This table covers 6 crystals that contain germanium. Their bulk modulus, density and volume per atom were calculated with PBEsol using Quantum ESPRESSO.

| crystal | structure | bulk modulus (GPa) | density (g/cm³) | volume per atom (Å³) |
|---|---|---|---|---|
| Hf5GeN8 | Pm | 130 | 8.420 | 15.17 |
| SiGeO4 | Cmmm | 262 | 5.283 | 8.63 |
| SrCd2Ge2 | I4/mmm | 55 | 6.565 | 23.15 |
| Li2HgGeO4 | C222_1 | 69 | 5.788 | 12.59 |
| Ge2SiN4 | spinel | 262 | 5.789 | 9.40 |
| SrGeO3 | cubic perovskite | 180 | 6.302 | 10.97 |

Between SiGeO4, at 8.63 Å³, and SrCd2Ge2, at 23.15 Å³, lie all other volumes per atom of the table. In most cases, a crystal whose volume per atom is larger has a lower bulk modulus. Against the trend, Hf5GeN8 combines a larger volume per atom than Li2HgGeO4 (15.17 Å³ versus 12.59 Å³) with a higher bulk modulus (130 GPa versus 69 GPa). Among the 3 crystals that contain oxygen, the volume per atom averages 10.73 Å³. The remaining crystals average 15.91 Å³.